**Mean nearest-neighbour distance and minimum direct gap of single layers from calculation**

For 10 single layers, the mean nearest-neighbour distance and minimum direct gap listed here were calculated with PBE, using the unnamed plane-wave code.

```json
[
  {"crystal": "GaCl3", "mean nearest-neighbour distance (Å)": 2.40, "minimum direct gap (eV)": 3.89},
  {"crystal": "GaInS2", "mean nearest-neighbour distance (Å)": 2.46, "minimum direct gap (eV)": 1.86},
  {"crystal": "Mo3Se5S", "mean nearest-neighbour distance (Å)": 2.50, "minimum direct gap (eV)": 1.48},
  {"crystal": "Bi2P2Te2SeS3", "mean nearest-neighbour distance (Å)": 2.52, "minimum direct gap (eV)": 0.93},
  {"crystal": "As2Se3", "mean nearest-neighbour distance (Å)": 2.52, "minimum direct gap (eV)": 0.89},
  {"crystal": "SnSb2Te4", "mean nearest-neighbour distance (Å)": 3.09, "minimum direct gap (eV)": 0.84},
  {"crystal": "ZrTeSe", "mean nearest-neighbour distance (Å)": 2.77, "minimum direct gap (eV)": 0.74},
  {"crystal": "Hf2Se3S3", "mean nearest-neighbour distance (Å)": 2.45, "minimum direct gap (eV)": 0.65},
  {"crystal": "ReWSe2S2", "mean nearest-neighbour distance (Å)": 2.44, "minimum direct gap (eV)": 0.45},
  {"crystal": "ScNb2InSe4S4", "mean nearest-neighbour distance (Å)": 2.51, "minimum direct gap (eV)": 0.20}
]
```

Here the minimum direct gap and the mean nearest-neighbour distance appear to vary independently of each other. With 3.09 Å, SnSb2Te4 has the largest mean nearest-neighbour distance in the table, and GaCl3 has the smallest, at 2.40 Å.